# Crystals of four elements and their formation energy, volume per atom and density

Calculated values of formation energy, volume per atom and density are reported here for 18 crystals of four elements. They were obtained with the unnamed code at the r2SCAN level. Unlike the other columns, the mean atomic mass is obtained from the formula alone and not from the calculations.

```
crystal       structure  mean atomic mass (u)  formation energy (eV/atom)  volume per atom (Å³)  density (g/cm³)
ZrHf3In6Au6       I-42m                 156.1                     −0.3277                19.841           13.063
TaAlCoRh           P4mm                  92.4                     −0.5666                13.508           11.364
InAuPd2Sn          P3m1                 128.7                     −0.4132                19.311           11.064
Hf2Pb2N3F3         Pmmm                  87.0                     −1.7358                14.781            9.778
Tl2Cd2CuO6       I4/mmm                  72.1                     −0.7509                13.417            8.924
KEuAg5Pd5          Cmm2                 105.2                     −0.2175                19.853            8.800
In3Ni2Cu2Sn        Pmm2                  88.5                     −0.0059                16.833            8.726
Ti4W3MoSi8           Pm                  66.5                     −0.3903                14.345            7.695
La4InGe4Sn         P4/m                 108.0                     −0.8736                26.561            6.750
ZrHfGe2O8         I-4m2                  45.2                     −2.7952                11.692            6.426
Al3CoNiCu          Cmcm                  43.7                     −0.2944                12.173            5.960
Li2HgPbTe4        I-42m                 116.5                     −0.5179                33.769            5.729
GdY3Sc4O12           Pm                  39.8                     −3.8524                12.315            5.365
ZnSnSbP      I2_12_12_1                  84.2                     −0.1330                26.813            5.215
TaVMoO8              P1                  41.4                     −2.4866                13.436            5.121
KLaTi2Se6        P4/mmm                  74.8                     −1.4327                25.036            4.958
CsCa2Nb3O10      P4/mmm                  40.7                     −3.0229                14.627            4.625
Cs2SnI5Br          I4mm                 122.1                     −1.2878                44.822            4.524
```

Across the table, the volume per atom is largest for Cs2SnI5Br (44.822 Å³) and smallest for ZrHfGe2O8 (11.692 Å³). The mean atomic mass and the volume per atom are positively correlated in this set, in that a higher mean atomic mass usually goes together with a larger volume per atom. InAuPd2Sn and ZnSnSbP depart from this trend: InAuPd2Sn has the higher mean atomic mass (128.7 u against 84.2 u), yet its volume per atom is smaller (19.311 Å³ against 26.813 Å³). A mean volume per atom of 26.868 Å³ is found for the 5 crystals that contain tin, and a mean of 16.830 Å³ for all others.